Density and mean nearest-neighbour distance across crystals of four elements

Table below has 17 crystals of four elements. Columns: density and mean nearest-neighbour distance. All values calculated with MACE-MPA-0 in MACE.

| crystal | structure | density (g/cm³) | mean nearest-neighbour distance (Å) |
|---|---|---|---|
| LiMnPO4 | Pnma | 3.282 | 1.728 |
| NaMnPO4 | Pnma | 3.277 | 1.761 |
| ZnCdW2O8 | P2 | 7.460 | 1.935 |
| NaScMn2O6 | I-42m | 4.377 | 2.003 |
| ScMn2BiO6 | R3 | 6.208 | 2.038 |
| AlGaIn2O4 | P312 | 6.265 | 2.062 |
| Sr2VInO6 | Fm-3m | 5.544 | 2.112 |
| VMnAlC | P3m1 | 5.229 | 2.146 |
| HfSnPb2O6 | Pmm2 | 9.317 | 2.149 |
| ZrTaW4N6 | P3m1 | 14.329 | 2.184 |
| Ba3Ta2ZnO9 | P-3m1 | 7.638 | 2.188 |
| Sc3CuTe2S3 | P-62m | 3.055 | 2.418 |
| Al2Ga2SbAs3 | Pm | 4.511 | 2.502 |
| PtGe3Se2S2 | Imm2 | 6.415 | 2.553 |
| In4SbAs2P | Cm | 5.214 | 2.652 |
| CsRbMg2Cl6 | P-6m2 | 2.724 | 2.751 |
| LaGdGe2Sn2 | Pmm2 | 7.050 | 2.843 |

Largest value of mean nearest-neighbour distance is for LaGdGe2Sn2 (2.843 Å). Smallest is for LiMnPO4 (1.728 Å). Mean nearest-neighbour distance and density do not follow each other here in any clear way.

Not all of these crystals may be possible to make. Calculations of this kind cannot tell. Some are only known on paper.